# Computed minimum optical phonon frequencies for a set of crystals that contain magnesium

The table below lists the minimum optical phonon frequencies of 10 crystals that contain magnesium, calculated with MACE-MPA-0 in MACE. The mean atomic mass column is taken from the formula rather than from the calculations.

| crystal | structure | mean atomic mass (u) | min. optical phonon at Γ (cm⁻¹) |
|---|---|---|---|
| MgNi2Ge | Heusler | 54 | 127.52 |
| MgSi2SnO7 | C2 | 28 | 95.35 |
| Mg2Bi | antifluorite | 86 | 88.25 |
| Mg2HfSnO6 | P4/mmm | 44 | -215.19 |
| Mg2Co3Cu3C2 | P-4m2 | 44 | 64.62 |
| Mg4CuAs3 | P-6m2 | 48 | -147.89 |
| Mg2AuAs | Heusler | 80 | 82.99 |
| MgCoPI | Pmm2 | 60 | -41.14 |
| Mg6ZnSe7 | R-3m | 55 | 37.02 |
| MgZn6O7 | Imm2 | 38 | 56.96 |

Of the crystals listed, MgNi2Ge has the highest minimum optical phonon frequency (127.52 cm⁻¹) and Mg2HfSnO6 the lowest (-215.19 cm⁻¹). The mean atomic mass does not appear to follow the minimum optical phonon frequency in any consistent way here.

A negative value in the table denotes an imaginary frequency, which indicates that the structure is not stable in this form.